Calculated formation energy, density and lattice parameter a of crystals of space group P3m1 that contain nitrogen

The table below lists the formation energy, density and lattice parameter a of 7 crystals of space group P3m1 that contain nitrogen, all calculated with PBE+D3 in CP2K.

<table>
<tr><th>crystal</th><th>formation energy (eV/atom)</th><th>density (g/cm³)</th><th>a (Å)</th></tr>
<tr><td>GaBPN</td><td>-0.4751</td><td>4.389</td><td>3.19</td></tr>
<tr><td>Al2In4Sb3N3</td><td>0.1546</td><td>5.564</td><td>3.97</td></tr>
<tr><td>AlGaInN3</td><td>-0.5587</td><td>5.549</td><td>3.29</td></tr>
<tr><td>AlBPN</td><td>-0.8345</td><td>3.006</td><td>3.15</td></tr>
<tr><td>AlBN2</td><td>-1.0668</td><td>3.325</td><td>2.85</td></tr>
<tr><td>InBPN</td><td>-0.1969</td><td>5.066</td><td>3.36</td></tr>
<tr><td>AlGaPN</td><td>-0.4375</td><td>3.728</td><td>3.54</td></tr>
</table>

If you plot the lattice parameter a against the formation energy, most points follow a rising trend, so a higher formation energy usually means a larger lattice parameter a. Contrary to this tendency, GaBPN has a higher formation energy than AlGaInN3 (-0.4751 eV/atom against -0.5587 eV/atom), while its lattice parameter a is smaller (3.19 Å against 3.29 Å). The lattice parameter a is largest for Al2In4Sb3N3, at 3.97 Å, and smallest for AlBN2, at 2.85 Å.